Crystals of space group I-42d that contain phosphorus: computed density and formation energy

For 8 crystals of space group I-42d that contain phosphorus, the density and formation energy were obtained from HSE06 calculations carried out in VASP, and the results are compiled below.

| crystal | density (g/cm³) | formation energy (eV/atom) |
|---|---|---|
| ZnSiP2 | 3.387 | -0.3800 |
| CuPN2 | 5.315 | -0.3278 |
| CdSiP2 | 3.963 | -0.2663 |
| MgPbP2 | 4.649 | -0.1635 |
| CdGeP2 | 4.566 | -0.1539 |
| CdSnP2 | 4.776 | -0.1506 |
| CdPbP2 | 5.905 | 0.0589 |
| ZnP2C | 2.326 | 0.4952 |

Within this table, the formation energy shows no systematic dependence on the density. The series CdSiP2 -0.2663 eV/atom, CdGeP2 -0.1539 eV/atom, CdSnP2 -0.1506 eV/atom, CdPbP2 0.0589 eV/atom shows the formation energy growing at each step as one element is replaced by the next heavier member of its group. The formation energies range from -0.3800 eV/atom for ZnSiP2 to 0.4952 eV/atom for ZnP2C.